Calculated values of density, volume per atom and density of states near the Fermi level are given for 14 crystals that contain tantalum. All calculations were carried out in Quantum ESPRESSO at the PBEsol level. No statement on the synthesis of these crystals is implied by the calculations, and a number of them are hypothetical.

```
crystal             density (g/cm³)  volume per atom (Å³)  DOS within 0.2 eV of the Fermi level (states/eV per atom)
Ta2W3 (Fmmm)                   18.6                 16.34                                                       0.56
TaRh6W (P4/mmm)                14.5                 14.07                                                       0.56
TaMo (P4/nmm)                  14.1                 16.32                                                       0.60
Hf2TaNbN4 (P-6m2)              13.1                 10.87                                                       0.34
TaNbRu2 (Heusler)              12.8                 15.44                                                       1.56
TaS (NiAs type)                11.8                 14.94                                                       0.60
HfTaNb2N4 (P-6m2)              11.7                 10.64                                                       0.18
HfTa2V2C5 (Immm)               11.3                 10.36                                                       0.37
TaVC (P3m1)                    11.1                 12.16                                                       0.39
TaWMo3As5 (P3m1)               10.6                 16.11                                                       0.46
TiTaSiGe (Pmm2)                 8.8                 15.46                                                       0.50
TaGe (zinc blende)              8.7                 24.13                                                       0.82
TaSiC2 (R3m)                    8.0                 12.14                                                       0.38
Na2TaBr6 (Fm-3m)                4.5                 29.27                                                       0.79
```

- The densities of states near the Fermi level range from 0.18 states/eV per atom for HfTaNb2N4 to 1.56 states/eV per atom for TaNbRu2.
- When the crystals are compared in pairs, the one with the larger volume per atom usually also has the higher density of states near the Fermi level.
- Compare Ta2W3 and TaNbRu2: the volume per atom is larger for Ta2W3 (16.34 Å³ against 15.44 Å³), whereas the density of states near the Fermi level of Ta2W3 is lower (0.56 states/eV per atom against 1.56 states/eV per atom). This does not follow the tendency.
- TaWMo3As5 and TaS likewise depart from the tendency. The volume per atom of TaWMo3As5 is larger (16.11 Å³ versus 14.94 Å³), but its density of states near the Fermi level of 0.46 states/eV per atom is lower than the 0.60 states/eV per atom obtained for TaS.
- A comparison of TaNbRu2 and TiTaSiGe shows that a similar volume per atom (15.44 Å³, 15.46 Å³) does not imply a similar density of states near the Fermi level (1.56 states/eV per atom, 0.50 states/eV per atom).
- Averaged over the 3 crystals that contain hafnium, the density of states near the Fermi level is 0.30 states/eV per atom. For the remaining crystals the mean is 0.66 states/eV per atom.